Calculated with PET-OMAD-S in UPET 0.3.1, the volume per atom, density and lattice parameter c of 15 crystals with the rutile structure are collected in the table below.

\begin{tabular}{lrrr}
\hline
crystal & volume per atom (Å³) & density (g/cm³) & c (Å) \\
\hline
RhSe2 & 20.1 & 7.192 & 3.89 \\
Na2O & 16.6 & 2.066 & 3.62 \\
Cs2O & 34.1 & 4.581 & 4.23 \\
RhO2 & 10.3 & 7.283 & 3.08 \\
SnBr2 & 35.4 & 4.360 & 4.33 \\
RhS2 & 17.1 & 5.413 & 3.72 \\
Mo2N & 12.1 & 9.416 & 2.82 \\
VO2 & 9.5 & 4.832 & 2.75 \\
TiO2 & 10.3 & 4.285 & 2.94 \\
CaBr2 & 32.7 & 3.387 & 4.33 \\
NbO2 & 11.7 & 5.923 & 2.88 \\
ZrO2 & 12.7 & 5.370 & 3.24 \\
Li2O & 9.3 & 1.771 & 3.05 \\
PbI2 & 44.8 & 5.689 & 4.75 \\
GeTe2 & 29.8 & 6.080 & 4.05 \\
\hline
\end{tabular}

Crystals with a larger volume per atom mostly have a larger lattice parameter c as well. The tendency fails for Mo2N and Li2O. Although Mo2N has the larger volume per atom, 12.1 Å³ against 9.3 Å³, its lattice parameter c of 2.82 Å is smaller than the 3.05 Å of Li2O.